Listed: 11 crystals that contain titanium, with their density of states near the Fermi level and formation energy from PBE calculations in GPAW 26.7.0.

| crystal | structure | DOS within 0.2 eV of the Fermi level (states/eV per atom) | formation energy (eV/atom) |
|---|---|---|---|
| ScTi4Ta | F-43m | 1.65 | 0.26 |
| TiCu4W | F-43m | 1.17 | 0.20 |
| TiSi2 | fluorite | 1.07 | 0.15 |
| Ti2NiMo3 | Cm | 1.16 | 0.09 |
| TiRu4Mo3 | Cmmm | 0.63 | -0.15 |
| TiAl2Ag | P-6m2 | 0.51 | -0.22 |
| TiAl2W | I4/mmm | 0.55 | -0.22 |
| Ti2Al3Co3 | P-4m2 | 0.98 | -0.34 |
| HfTiSi2 | Pmc2_1 | 0.28 | -0.76 |
| Hf2TiCN2 | I4/mmm | 0.28 | -1.47 |
| Ti4O5 | I4/m | 0.45 | -2.68 |

Crystals with a higher density of states near the Fermi level mostly have a higher formation energy as well. This does not hold for Ti2Al3Co3 and TiAl2Ag. The density of states near the Fermi level of Ti2Al3Co3, 0.98 states/eV per atom, exceeds the 0.51 states/eV per atom of TiAl2Ag, but the formation energy of Ti2Al3Co3 is lower: -0.34 eV/atom against -0.22 eV/atom.